We look at 13 point defects in crystals that contain sulfur in this table. The columns hold the outward shift of the neighbours and maximum shift of a host atom. Every value was calculated with CP2K using LDA.

| crystal | crystal structure | defect | mean outward shift of neighbours (Å) | max. shift of a host atom (Å) |
|---|---|---|---|---|
| Ti2SeS3 | P3m1 | Se vacancy, cell of 23 atoms | 0.238 | 0.77 |
| BiSCl | Pnma | Cl-on-S antisite, cell of 24 atoms | 0.146 | 0.28 |
| ZrSnSe2S2 | P3m1 | Se vacancy (next to 3 Zr), cell of 23 atoms | 0.111 | 0.11 |
| GeSn2Se5S | Cm | Se-on-Ge antisite, cell of 36 atoms | 0.081 | 0.11 |
| In4TeSe2S | P3m1 | Te-on-Se antisite (site 1 of 2), cell of 32 atoms | 0.066 | 0.07 |
| FeS2 | Pnnm | Fe vacancy, cell of 23 atoms | 0.037 | 0.07 |
| CdCu3S4 | P3m1 | Cu vacancy (site 2 of 3), cell of 31 atoms | 0.031 | 0.24 |
| TiCdSb2S6 | R3 | Sb vacancy (site 2 of 2), cell of 29 atoms | -0.020 | 0.26 |
| Pb6Te2Se3S | P3m1 | S vacancy, cell of 47 atoms | -0.045 | 0.20 |
| Pb4TeSeS2 | C2/m | S-on-Se antisite, cell of 32 atoms | -0.056 | 0.07 |
| Zn2SeS | P-4m2 | S-on-Se antisite, cell of 32 atoms | -0.089 | 0.09 |
| Cd6Se5S | Cm | Se vacancy (site 5 of 5), cell of 23 atoms | -0.255 | 0.84 |
| Zn3SeS2 | P3m1 | Se vacancy (site 1 of 2), cell of 35 atoms | -0.364 | 0.54 |

In this table, knowing the outward shift of the neighbours of a crystal tells you little about its maximum shift of a host atom. The two are not clearly linked. In this set, the Se vacancy in Ti2SeS3 has the largest outward shift of the neighbours: 0.238 Å. The Se vacancy in Zn3SeS2 lies at the other end, with -0.364 Å.